The following band gaps of 19 crystals that contain oxygen were calculated with GPAW at the LDA level. All crystal structures are those relaxed with PBEsol before the present runs. Unlike the other columns, the mean atomic mass follows directly from the formula.

| crystal | band gap (eV) | mean atomic mass (u) |
|---|---|---|
| ZrTeO4 (Cmmm) | 1.17 | 47.1 |
| ZrSiSn2O8 (Cmm2) | 1.76 | 40.4 |
| GaCuO2 (R3m) | 0.00 | 41.3 |
| LaAgW2O8 (C2/m) | 2.68 | 61.9 |
| ZrHfO4 (Pban) | 4.14 | 55.6 |
| SiGe2PbO8 (P3m1) | 1.20 | 42.4 |
| Ga2O3 (C2/m) | 2.20 | 37.5 |
| MgTaNbO6 (P4_2nm) | 2.46 | 43.8 |
| Ti3GeO8 (Cm) | 2.38 | 28.7 |
| AlCuSn2O6 (Pmm2) | 0.00 | 42.4 |
| SrMnSO6 (P312) | 0.60 | 30.1 |
| La2AlFeO6 (P4/mmm) | 0.00 | 45.7 |
| ScAlBi2O6 (R3) | 2.89 | 58.6 |
| NbO2 (rutile) | 0.00 | 41.6 |
| LiGaO2 (R3m) | 0.83 | 27.2 |
| K2NbVO6 (Fm-3m) | 0.52 | 31.8 |
| Sr2HfSnO6 (P4/m) | 3.28 | 56.8 |
| CoPtO2 (R-3m) | 0.00 | 71.5 |
| SnC2O6 (C222) | 2.29 | 26.5 |

The band gap and the mean atomic mass show no clear relation in this table.